**Point defects in crystals that contain mercury and their distance to the site's neighbours and change in volume per atom**

Calculated values of distance to the site's neighbours and change in volume per atom are reported here for 13 point defects in crystals that contain mercury. They were obtained with UPET at the PET-OMAD-S level.

\begin{tabular}{lrrrr}
\hline
crystal & crystal structure & defect & mean distance to neighbours (Å) & change in volume (\%) \\
\hline
Na2HgSn & F-43m & Al-doped, cell of 32 atoms & 3.10 & -0.176 \\
LaHg & CsCl type & Hf-doped, cell of 32 atoms & 3.09 & -1.880 \\
HgCdTe2 & P-4m2 & 25\% In & 2.85 & 1.546 \\
InHgPt & P4\_2/mmc & 12.5\% Au & 2.83 & 0.863 \\
MgHgPtSi & P6\_3mc & Ag-doped, cell of 32 atoms & 2.82 & -0.885 \\
Cu2HgSiTe4 & I-42m & Cd-doped, cell of 40 atoms & 2.82 & -0.037 \\
Cd3Hg3TeSe5 & P3m1 & 11.1\% In & 2.74 & 0.422 \\
Mg2Zn2Hg3Te7 & Cm & 7.14\% Sb & 2.68 & -0.243 \\
ZnCdHg2Te4 & I-4 & Ga-doped, cell of 32 atoms & 2.67 & -0.714 \\
CdHg3Te4 & P-43m & Ga-doped, cell of 32 atoms & 2.66 & -0.572 \\
HgGeSb2 & R3m & 25\% Si & 2.51 & -9.420 \\
Zn2CdHgS4 & P3m1 & 25\% As, +2.4\% biaxial strain in the (0001) plane & 2.50 & 3.018 \\
CdHg3Se4 & P-42m & Ga-doped, −0.5\% biaxial strain in the (001) plane, cell of 32 atoms & 2.46 & -0.680 \\
\hline
\end{tabular}

Al-doped Na2HgSn shows the largest distance to the site's neighbours of all entries, 3.10 Å. At the other end of the range lies Ga-doped CdHg3Se4, with 2.46 Å. No clear relation between the change in volume per atom and the distance to the site's neighbours is apparent in this table. A mean distance to the site's neighbours of 2.65 Å is found for the 6 crystals that contain cadmium, and a mean of 2.84 Å for all others.